**Calculated band gaps for crystals that contain oxygen**

Below you find the band gaps for 15 crystals that contain oxygen. The numbers are calculated values. We used MS2 in GPAW 26.7.0. The crystal structures were relaxed beforehand with a different method, PBEsol. The mean atomic mass is not a calculated result. It follows from the formula.

| crystal | structure | mean atomic mass (u) | band gap (eV) |
|---|---|---|---|
| TlCuO2 | P6_3/mmc | 75 | 0.000 |
| LiTa2AgO6 | R3 | 57 | 2.248 |
| SiPbO3 | cubic perovskite | 57 | 1.733 |
| Zr3HfO8 | C2/c | 48 | 4.550 |
| Y2O3 | P-3m1 | 45 | 4.542 |
| GeSnO4 | Cmmm | 43 | 1.323 |
| GeSnO4 | I4_1md | 43 | 1.421 |
| GaCuO2 | R-3m | 41 | 0.851 |
| GaCuO2 | P6_3/mmc | 41 | 0.861 |
| NiO | P4_2/mmc | 37 | 0.000 |
| SrTiO3 | cubic perovskite | 37 | 2.288 |
| NbCoO4 | Cmmm | 36 | 0.000 |
| ZrTiO4 | C2/m | 34 | 3.575 |
| TiGeO4 | I4_1/a | 31 | 3.113 |
| SiO2 | P3_121 | 20 | 6.252 |

The band gap and the mean atomic mass do not follow each other in any clear way in this set. Among the crystals that contain copper, 3 in all, the mean band gap is 0.571 eV. Among the others it is 2.587 eV.